Crystals that contain barium: minimum direct gap and density

For 8 crystals that contain barium, minimum direct gap and density were calculated with HSE06 in the unnamed plane-wave code, and the table gives the results.

```
crystal,structure,minimum direct gap (eV),density (g/cm³)
Ba2ZnAsN,P2_1/m,1.423,5.4
Ba2SrS3,Immm,3.358,4.1
Ba3ZrTi2O9,P-3m1,3.792,6.2
BaNb6O16,Amm2,3.828,5.3
BaSrO2,P-3m1,4.196,5.7
Ba2TaAlO6,Fm-3m,5.232,7.6
Ba2TaGaO6,Fm-3m,5.577,7.9
Ba2TaInO6,Fm-3m,5.969,7.8
```

The largest minimum direct gap is that of Ba2TaInO6, at 5.969 eV, and the smallest is that of Ba2ZnAsN, at 1.423 eV. Where the density is higher, the minimum direct gap is mostly larger too. Ba2ZnAsN and Ba2SrS3 go against this tendency. The density of Ba2ZnAsN is 5.4 g/cm³ and that of Ba2SrS3 is 4.1 g/cm³, but the minimum direct gap of Ba2ZnAsN, 1.423 eV, is smaller than that of Ba2SrS3, 3.358 eV. The minimum direct gap rises at every step of Ba2TaAlO6 5.232 eV, Ba2TaGaO6 5.577 eV, Ba2TaInO6 5.969 eV, where a single element is replaced by the next one down its group. Mean minimum direct gap: 5.593 eV for the 3 crystals that contain tantalum, 3.319 eV for the others.